Mean nearest-neighbour distance, formation energy, Fermi velocity and density in a set of crystals of space group R3m that contain tellurium

We calculated the mean nearest-neighbour distance, formation energy, Fermi velocity and density of 12 crystals of space group R3m that contain tellurium with LDA, using SIESTA 5.4.2. The table shows the results.

| crystal | mean nearest-neighbour distance (Å) | formation energy (eV/atom) | mean Fermi velocity (×10⁵ m/s) | density (g/cm³) |
|---|---|---|---|---|
| HgSnTeSe | 2.919 | -0.285 | 7.48 | 8.36 |
| CdSnTeSe | 2.907 | -0.361 | 5.18 | 6.94 |
| NaGaTeSe | 2.733 | -0.178 | 3.73 | 4.64 |
| CrCdTe2 | 2.680 | 0.141 | 3.71 | 5.68 |
| GaAgTeSe | 2.546 | 0.019 | 4.70 | 6.54 |
| ZnFeTe2 | 2.541 | 0.264 | 1.33 | 6.08 |
| CdCoTe2 | 2.527 | 0.192 | 3.27 | 6.61 |
| Pt2TeS | 2.466 | -0.284 | 6.58 | 11.86 |
| ZnNiTe2 | 2.465 | 0.120 | 4.66 | 6.62 |
| ZnCoTe2 | 2.461 | 0.230 | 3.69 | 6.64 |
| CuPbTeS | 2.403 | -0.082 | 6.55 | 7.56 |
| BePbTeS | 2.335 | -0.505 | 11.98 | 7.07 |

The Fermi velocity of BePbTeS, 11.98 ×10⁵ m/s, is the highest value in the table, and that of ZnFeTe2, 1.33 ×10⁵ m/s, is the lowest. Crystals with a higher formation energy mostly have a lower Fermi velocity. An exception is GaAgTeSe, whose formation energy of 0.019 eV/atom is higher than that of NaGaTeSe (-0.178 eV/atom), while its Fermi velocity, 4.70 ×10⁵ m/s, is higher than that of NaGaTeSe, 3.73 ×10⁵ m/s. Grouping the crystals shows that the 3 which contain sulfur reach a mean Fermi velocity of 8.37 ×10⁵ m/s, against 4.19 ×10⁵ m/s for the others.

With LDA, volumes usually come out slightly smaller than measured, so the densities are slightly too high.